**Degree of spin polarisation near the Fermi level, density of states near the Fermi level and net spin moment per atom of crystals that contain nitrogen**

For 8 crystals that contain nitrogen, the degree of spin polarisation near the Fermi level, density of states near the Fermi level and net spin moment per atom given below were obtained from PW91 calculations performed in SIESTA 5.4.2. Geometries were taken from a prior relaxation with PBE. The mean atomic mass requires no calculation, since it is fixed by the chemical formula.

| crystal | structure | degree of spin polarisation (%) | DOS within 0.2 eV of the Fermi level (states/eV per atom) | mean atomic mass (u) | net moment per atom (μB) |
|---|---|---|---|---|---|
| Mn6NiIrN2 | Fm-3m | 42.02 | 0.912 | 61 | 1.821 |
| Mn6CoIrN2 | Fm-3m | 11.93 | 1.194 | 61 | 1.303 |
| MnMoN2 | P-6m2 | 47.44 | 0.570 | 45 | 0.760 |
| Mn6FeIrN2 | Fm-3m | 12.20 | 1.195 | 61 | 0.533 |
| TaCrN2 | P-3m1 | 8.52 | 0.622 | 65 | 0.369 |
| Ti2CrN3 | Immm | 14.69 | 0.371 | 32 | 0.343 |
| Hf2CrN3 | P-3m1 | 4.16 | 0.326 | 75 | 0.338 |
| TiMoN2 | P3m1 | 7.19 | 0.537 | 43 | 0.037 |

With 47.44 %, MnMoN2 shows the highest degree of spin polarisation near the Fermi level of the crystals listed, whereas Hf2CrN3 shows the lowest degree of spin polarisation near the Fermi level, 4.16 %. A higher degree of spin polarisation near the Fermi level generally goes with a larger net spin moment per atom in this set. The tendency does not hold for Ti2CrN3 relative to Mn6CoIrN2: with 14.69 % against 11.93 %, Ti2CrN3 has the higher degree of spin polarisation near the Fermi level, but its net spin moment per atom of 0.343 μB is smaller than that of Mn6CoIrN2, 1.303 μB.